For 14 crystals that contain oxygen we calculated effective electron mass and band gap with PBE, using ABINIT 10.8.3, and collected the results in the table. These calculations start from structures that had already been relaxed with PBEsol. Unlike the other columns, the mean atomic mass comes from the formula and was not calculated.

```
crystal	structure	electron mass (mₑ)	mean atomic mass (u)	band gap (eV)
NbPb2SbO6	Amm2	0.61	72.51	0.4
AlIn2Cu3O6	C2/m	0.54	45.27	0.7
Al2InCu3O6	C2/m	0.60	37.95	1.3
AlGaCu2O4	P-3m1	0.55	35.97	1.4
Sr2CaMoO6	Fm-3m	0.85	40.73	2.1
Ba2ZrPbO6	Fm-3m	0.37	66.91	2.2
BaSrZrPbO6	F-43m	0.37	61.94	2.4
Sr2ZrPbO6	Fm-3m	0.38	56.97	2.7
RbAlO2	Fd-3m	0.39	36.11	3.5
BaHf2PbO6	Pmm2	0.92	79.75	3.6
Y3AlO6	Cm	0.45	38.97	3.9
ScGaO3	R3c	0.49	32.54	4.0
CaH12Br2O6	P321	0.41	14.67	4.3
NaLiCO3	C2/m	0.71	14.99	4.5
```

In this table, the band gap and the effective electron mass are not related in any clear way. A mean effective electron mass of 0.37 mₑ holds for the 3 crystals that contain zirconium, compared with 0.59 mₑ for the others.